## A look at the density of states near the Fermi level and density of crystals that contain hafnium

I ran r2SCAN+rVV10 calculations in VASP 6.6.1 for 8 crystals that contain hafnium, and the table collects the resulting density of states near the Fermi level and density.

| crystal | structure | DOS within 0.2 eV of the Fermi level (states/eV per atom) | density (g/cm³) |
|---|---|---|---|
| Hf3C2 | R-3m | 0.5 | 12.592 |
| HfTa2NbC4 | Cmmm | 0.3 | 12.413 |
| HfAl3 | I4/mmm | 0.3 | 6.364 |
| HfSiC2 | P-6m2 | 0.2 | 7.366 |
| HfAu2 | I4/mmm | 0.5 | 17.506 |
| HfTiC2 | P4/mmm | 0.1 | 9.152 |
| HfWTe2Se2 | P3m1 | 0.3 | 8.427 |
| HfPb | CsCl type | 1.1 | 13.987 |

I see a general tendency for the density to be higher when the density of states near the Fermi level is higher. It is a tendency, not a law. The tendency does not hold for HfAl3 compared with HfTiC2. Although the density of states near the Fermi level of HfAl3 is higher (0.3 states/eV per atom against 0.1 states/eV per atom), its density, 6.364 g/cm³, is lower than the 9.152 g/cm³ of HfTiC2. The highest density in the table belongs to HfAu2, at 17.506 g/cm³, and the lowest to HfAl3, at 6.364 g/cm³.